### Survey of maximum atomic spin moment and defect formation energy in selenium vacancies

Using GPAW with PBEsol, we computed the maximum atomic spin moment and defect formation energy for a set of 9 selenium vacancies, listed in the table that follows.

```
crystal      crystal structure                                                defect  max. spin moment of an atom (μB)  defect formation energy (eV)
Cd3Hg3TeSe5               P3m1            Se vacancy (site 5 of 5), cell of 35 atoms                             0.000                          1.72
GaMo4Se8                 F-43m            Se vacancy (3-fold site), cell of 25 atoms                             0.026                          3.64
CaSeO4                  I4_1/a                          Se vacancy, cell of 23 atoms                             0.343                          6.16
Na2SeO3                   P321                          Se vacancy, cell of 35 atoms                             0.413                          7.75
KFeSe2                    C2/c                          Se vacancy, cell of 31 atoms                             2.700                          2.14
Mn2FeSe2S                 P3m1  Se vacancy (next to 3 Fe and 3 Mn), cell of 23 atoms                             3.727                          2.06
Mn2SeS                    R-3m                          Se vacancy, cell of 27 atoms                             3.879                          2.68
K6MnSe4                 P6_3mc            Se vacancy (7-fold site), cell of 43 atoms                             4.049                          4.01
MnGeP2Se6                    –                   Se vacancy, sheet, cell of 29 atoms                             4.054                          0.63
```

The largest maximum atomic spin moment belongs to the Se vacancy in MnGeP2Se6 and the smallest maximum atomic spin moment to the Se vacancy in Cd3Hg3TeSe5, with 4.054 μB and 0.000 μB respectively. Sorting by defect formation energy leaves the maximum atomic spin moment without a clear pattern. Splitting the table helps here: crystals that contain manganese (4 of them) average 3.927 μB in maximum atomic spin moment, the remaining ones 0.696 μB. The defects are neutral, and their energies refer to atoms exchanged with the pure elements.